Band gap, ionisation energy and electron affinity of films with (110) faces, calculated values

The following table holds 17 films with (110) faces together with their band gap, ionisation energy and electron affinity, all calculated by me with SCAN in VASP. All structures were first relaxed with PBE, and I used them as they were.

```
crystal        crystal structure                    film  band gap (eV)  ionisation energy (eV)  electron affinity (eV)
RbKIBr(110)               P4/mmm                  14.1 Å          4.601                    6.05                   1.454
YN(110)                rock salt                   3.5 Å          1.018                    2.76                   1.746
KAg3Se2(110)                C2/m                   4.2 Å          2.433                    4.95                   2.514
AlN(110)             zinc blende                   9.3 Å          3.010                    5.90                   2.893
PbS(110)               rock salt                   4.2 Å          2.007                    5.07                   3.062
ZnBeSe2(110)               I-42d                   9.7 Å          2.906                    6.17                   3.260
InAs(110)            zinc blende                   4.4 Å          1.678                    5.29                   3.609
Sn4PbTe5(110)             I4/mmm                  12.9 Å          0.580                    4.22                   3.640
InSb(110)                      –  9 Å, Sb at the surface          0.740                    4.70                   3.961
CdTe(110)            zinc blende                  11.7 Å          1.503                    5.48                   3.981
TiPtSi(110)         half-Heusler                  10.4 Å          0.194                    4.39                   4.192
PbSe(110)              rock salt                  19.8 Å          0.481                    4.68                   4.201
HgTe(110)            zinc blende                   7.1 Å          0.708                    5.07                   4.359
LiBiI4(110)                 Imma                  12.5 Å          2.046                    6.46                   4.417
SiO2(110)                 C222_1                  13.2 Å          2.008                    6.82                   4.816
BP(110)              zinc blende                   9.6 Å          0.789                    5.85                   5.060
TiSnO4(110)               I4_1md                   9.5 Å          2.751                    8.19                   5.442
```

- Crystals with a larger band gap mostly have a higher ionisation energy as well.
- I note an exception in KAg3Se2(110) and BP(110): KAg3Se2(110) has the larger band gap (2.433 eV, against 0.789 eV for BP(110)), while its ionisation energy of 4.95 eV is lower than the 5.85 eV of BP(110).
- I find the largest band gap for RbKIBr(110) (4.601 eV) and the smallest for TiPtSi(110) (0.194 eV).